Calculated degree of spin polarisation near the Fermi level, maximum atomic spin moment and Fermi velocity for crystals of three elements

The data set contains 10 crystals of three elements. For each, the degree of spin polarisation near the Fermi level, maximum atomic spin moment and Fermi velocity were calculated with WC, using FLEUR MaX-R8.1. The crystal structures were relaxed beforehand with PBE.

| crystal | structure | degree of spin polarisation (%) | max. spin moment of an atom (μB) | mean Fermi velocity (×10⁵ m/s) |
|---|---|---|---|---|
| AlFe2W | Heusler | 89 | 0.525 | 1.85 |
| TiAl2Ni | I4/mmm | 9 | 0.562 | 2.20 |
| CoIr2Ru | C2/m | 6 | 1.160 | 4.16 |
| TiCo2Mo | Heusler | 37 | 1.414 | 2.95 |
| CoBC | P-6m2 | 86 | 1.554 | 1.90 |
| CoNi2Cu | P-6m2 | 70 | 1.749 | 2.82 |
| TaCrC2 | P4/mmm | 45 | 2.046 | 3.22 |
| GaFe2Co | Heusler | 58 | 2.191 | 2.74 |
| FePt2Ir | Heusler | 7 | 2.983 | 2.97 |
| Sr2NdIn | Heusler | 88 | 3.750 | 0.53 |

As a tendency, the degree of spin polarisation near the Fermi level is lower for crystals whose Fermi velocity is higher. CoNi2Cu and TiAl2Ni run against the tendency: with a Fermi velocity of 2.82 ×10⁵ m/s against 2.20 ×10⁵ m/s, CoNi2Cu has the higher Fermi velocity, whereas its degree of spin polarisation near the Fermi level, 70 % against 9 %, is higher. Values of the degree of spin polarisation near the Fermi level lie between 6 %, for CoIr2Ru, and 89 %, for AlFe2W.